### Crystals that contain titanium, calculated density, density of states near the Fermi level and mean nearest-neighbour distance

For 10 crystals that contain titanium, density, density of states near the Fermi level and mean nearest-neighbour distance were calculated with PBE using Quantum ESPRESSO. The results are listed below.

| crystal | density (g/cm³) | DOS within 0.2 eV of the Fermi level (states/eV per atom) | mean nearest-neighbour distance (Å) |
|---|---|---|---|
| TiNbCr2N2 (P4mm) | 6.97 | 0.4 | 2.0455 |
| Ca2TiTaO6 (I4/m) | 5.57 | 0.3 | 2.0913 |
| Ti2NbCN2 (P-3m1) | 6.21 | 0.4 | 2.1593 |
| TiTaN2 (P4/mmm) | 10.43 | 0.5 | 2.1620 |
| HfTi2CN2 (P-3m1) | 8.20 | 0.3 | 2.1782 |
| TiSi (I-4m2) | 3.94 | 0.4 | 2.5151 |
| TiNi (CsCl type) | 6.48 | 1.4 | 2.6083 |
| TiNiWMo (F-43m) | 10.86 | 1.3 | 2.6772 |
| TiNbAlRu (F-43m) | 7.02 | 1.4 | 2.7432 |
| TiHgPt2 (Heusler) | 15.66 | 0.7 | 2.8020 |

Of the crystals, 4 contain nitrogen. Their density of states near the Fermi level averages 0.4 states/eV per atom, against 0.9 states/eV per atom for the remainder. The table shows a tendency for mean nearest-neighbour distance to be larger where density of states near the Fermi level is higher. TiNbCr2N2 and HfTi2CN2 do not fit this pattern. Density of states near the Fermi level is higher for TiNbCr2N2 (0.4 states/eV per atom against 0.3 states/eV per atom), while its mean nearest-neighbour distance is smaller (2.0455 Å against 2.1782 Å).